Table of volume per atom and density of states near the Fermi level for crystals of two elements

This section records the volume per atom and density of states near the Fermi level calculated for 10 crystals of two elements. All values came from PBE calculations carried out in CP2K 2026.2.

| crystal | volume per atom (Å³) | DOS within 0.2 eV of the Fermi level (states/eV per atom) |
|---|---|---|
| NbN (WC type) | 10.94 | 0.12 |
| HfV3 (Cmmm) | 15.71 | 1.62 |
| NbW2 (P-3m1) | 16.64 | 0.45 |
| SnC (R3m) | 17.01 | 0.08 |
| ZrPt (CsCl type) | 19.01 | 1.00 |
| ZnSe (rock salt) | 19.50 | 0.29 |
| InP (rock salt) | 21.41 | 0.56 |
| AlSb (R-3m) | 23.40 | 0.54 |
| Si3Pb (P-4m2) | 25.21 | 0.04 |
| La2Ge (P6_3/mmc) | 29.49 | 1.52 |

No crystal in the table exceeded HfV3 in density of states near the Fermi level (1.62 states/eV per atom), and none fell below Si3Pb (0.04 states/eV per atom). Across these crystals, the density of states near the Fermi level varied without any evident pattern with respect to the volume per atom.